For 14 crystals that contain arsenic, the maximum zone-centre phonon frequency without LO shift, formation energy and minimum optical phonon frequency were calculated with PET-MAD-S 1.6, using UPET 0.3.1, and are listed in the table. Mean atomic masses are derived from the formulas and are not outputs of the calculations.

| crystal | structure | max. phonon at Γ, no LO shift (cm⁻¹) | formation energy (eV/atom) | mean atomic mass (u) | min. optical phonon at Γ (cm⁻¹) |
|---|---|---|---|---|---|
| Al2AsP | C2 | 435.9 | −0.669 | 40.0 | 102 |
| AlGa2AsP2 | Cm | 423.7 | −0.557 | 50.5 | 92 |
| GaAs2N3 | Pm | 870.9 | 0.229 | 43.6 | 76 |
| CaAgAs | P-62m | 238.4 | −0.901 | 74.3 | 73 |
| Al5GaAs3P3 | Cm | 429.3 | −0.636 | 43.5 | 65 |
| Al2SbAs2P | Imm2 | 378.9 | −0.170 | 59.4 | 63 |
| CsCd4As3 | P4/mmm | 182.6 | −0.370 | 100.9 | 40 |
| Al2In3As2P3 | R3m | 439.1 | −0.463 | 64.1 | 37 |
| In4As2PN | R3m | 516.2 | −0.152 | 81.8 | 35 |
| GaIn4As3P2 | R3m | 344.7 | −0.380 | 81.6 | 34 |
| AlIn3Sb2As2 | R3m | 360.1 | −0.301 | 95.6 | 31 |
| LaAsSe3 | P2_1/m | 259.9 | −1.226 | 90.1 | 22 |
| Zn3BiAs2P | P-6m2 | 334.2 | 0.110 | 83.7 | −31 |
| Ag4AsBr | R-3m | 209.1 | 0.019 | 97.7 | −35 |

Crystals with a higher mean atomic mass tend to have a lower minimum optical phonon frequency. The trend does not hold for CsCd4As3 and Zn3BiAs2P. Although CsCd4As3 has a higher mean atomic mass (100.9 u versus 83.7 u), its minimum optical phonon frequency is higher, at 40 cm⁻¹ compared with −31 cm⁻¹. A further case is AlGa2AsP2 compared with Al5GaAs3P3. Although AlGa2AsP2 has the higher mean atomic mass (50.5 u versus 43.5 u), its minimum optical phonon frequency is higher, at 92 cm⁻¹ versus 65 cm⁻¹. In this table, a negative phonon frequency stands for an imaginary frequency. It means that the structure is not stable in this form.